### Crystals that contain aluminium: density, formation energy and mean nearest-neighbour distance

This table covers density, formation energy and mean nearest-neighbour distance for 17 crystals that contain aluminium. The numbers come from calculations. They were run in SevenNet 0.13.0 with SevenNet-l3i5. The mean atomic mass is known from the formula alone. The calculations do not produce it.

```
crystal         structure  density (g/cm³)  formation energy (eV/atom)  mean atomic mass (u)  mean nearest-neighbour distance (Å)
ZrAl3              I4/mmm            4.040                      -0.489                  43.0                                2.798
AlSb          zinc blende            4.072                      -0.177                  74.4                                2.701
Al3Ga2InAs6            Cm            4.400                      -0.406                  65.4                                2.499
LaScAl2O6           P-3m1            4.610                      -3.108                  33.4                                1.942
RbHf2AlS5O           Amm2            4.615                      -1.547                  64.6                                2.311
Al2CuSe4           spinel            4.905                      -0.648                  61.9                                2.457
YSc3AlInAs6          Pmm2            5.173                      -0.903                  67.9                                2.744
LaYAl2Se6             R32            5.253                      -1.233                  75.6                                2.621
Y6ScAlN8             C2/m            5.440                      -1.581                  44.8                                2.362
AlInCu3O6             R3m            5.528                      -1.229                  38.9                                1.956
La2YAlO6           P4/mmm            5.950                      -3.060                  49.0                                2.124
Al4CoNiAg2           I4mm            6.581                      -0.251                  55.2                                2.567
SrAl2PbO6             R32            6.684                      -2.283                  44.5                                2.007
Al2W         antifluorite            6.999                       0.794                  79.3                                2.636
Al5Cu3Pt2          P4/mmm            8.626                      -0.526                  71.6                                2.613
TiAlWMo             F-43m            9.386                      -0.233                  88.7                                2.731
AlCuPt2             I-4m2           13.847                      -0.599                 120.2                                2.643
```

The top value of the formation energy belongs to Al2W: 0.794 eV/atom. The bottom value belongs to LaScAl2O6: -3.108 eV/atom. A larger mean nearest-neighbour distance mostly goes with a higher formation energy. The link is not strict. An exception is YSc3AlInAs6 compared with Al4CoNiAg2. Its mean nearest-neighbour distance is larger: 2.744 Å versus 2.567 Å. Its formation energy is lower: -0.903 eV/atom versus -0.251 eV/atom. Consider the crystals that contain lanthanum. There are 3 of them. On average their formation energy is -2.467 eV/atom, against -0.720 eV/atom for the others. Compare LaYAl2Se6 with Al2W. The mean nearest-neighbour distance is almost equal, 2.621 Å against 2.636 Å. The formation energy is not: -1.233 eV/atom against 0.794 eV/atom.